The distance to the site's neighbours, change in volume per atom and maximum gap near the Fermi level of point defects in crystals that contain selenium

The entries of the following table give the distance to the site's neighbours, change in volume per atom and maximum gap near the Fermi level of 17 point defects in crystals that contain selenium, as computed with PBE in VASP.

```
crystal,crystal structure,defect,mean distance to neighbours (Å),change in volume (%),max. gap near the Fermi level (eV)
Cd2SeSO8,Pm,"Bi-doped, cell of 24 atoms",2.412,5.0,2.4
Mg3Se2S,P3m1,"Cl-doped, cell of 24 atoms",2.696,2.6,2.3
ZnBeSe2,P3m1,"Br-doped, cell of 36 atoms",2.633,1.9,2.0
MgZnSeS,Pmm2,"Br-doped, cell of 32 atoms",2.786,2.2,1.9
Zn2SeS,P3m1,25% Li,2.480,0.7,1.8
Zn4SeS3,Pm,12.5% Ga,2.511,2.8,1.0
ZnSe,wurtzite,"8.33% Al, +2% biaxial strain in the (0001) plane",2.465,0.5,1.0
MgCd2Se3,P3m1,"S-doped, cell of 24 atoms",2.585,-1.1,1.0
MgCd2Se2S,Imm2,"Br-doped, −1.2% biaxial strain in the (001) plane, cell of 30 atoms",2.877,2.6,1.0
ZnCdSeS,Pmm2,"25% Al, +2% biaxial strain in the (010) plane",2.415,1.0,0.8
Pb5Te4Se,Fmmm,"Ag-doped, cell of 30 atoms",3.150,-0.5,0.8
Zn6SeS5,P3m1,20% Cl,2.688,5.7,0.5
ZnCd2TeSeS,Pmm2,"Cl-doped, cell of 24 atoms",2.896,3.9,0.4
Pb2SeS,Pmmn,"N-doped, cell of 32 atoms",2.850,-2.2,0.3
CdSe,zinc blende,"Cu-doped, cell of 32 atoms",2.455,-2.2,0.3
Cd2TeSe,Cm,16.7% Sb,2.798,1.4,0.3
NaCuSe,Cmme,"25% Sb, +0.8% biaxial strain in the (110) plane",2.608,3.3,0.2
```

Here the maximum gap near the Fermi level varies without any evident dependence on the change in volume per atom.